### Crystals that contain silver: effective hole mass and mean nearest-neighbour distance

The table below gives the effective hole mass and mean nearest-neighbour distance of 9 crystals that contain silver. All values come from WC calculations carried out in SIESTA 5.4.2.

| crystal | structure | hole mass (mₑ) | mean nearest-neighbour distance (Å) |
|---|---|---|---|
| Al3GaAg4O8 | R-3m | 0.808 | 1.98 |
| LiNb2AgO6 | R3 | 2.223 | 1.98 |
| Ag3PO3 | R3c | 0.621 | 1.93 |
| AlGaAg2S4 | I-4 | 0.538 | 2.34 |
| Li7AgO4 | P2/m | 2.268 | 1.83 |
| Mg2Ag2CS | P4mm | 0.263 | 2.25 |
| TaNbAg2O6 | R-3 | 1.869 | 2.07 |
| Ag3AsO3 | R3c | 1.311 | 2.00 |
| Cs2AgSbCl6 | Fm-3m | 0.349 | 2.84 |

On the whole, the effective hole mass falls as the mean nearest-neighbour distance rises, although the trend admits exceptions. One exception concerns TaNbAg2O6 and Ag3PO3: TaNbAg2O6 has the larger mean nearest-neighbour distance, 2.07 Å compared with 1.93 Å, but its effective hole mass, 1.869 mₑ, is larger than the 0.621 mₑ of Ag3PO3. For LiNb2AgO6 the mean nearest-neighbour distance is 1.98 Å, for Ag3AsO3 it is 2.00 Å, almost the same. The effective hole mass, in contrast, differs clearly: 2.223 mₑ and 1.311 mₑ.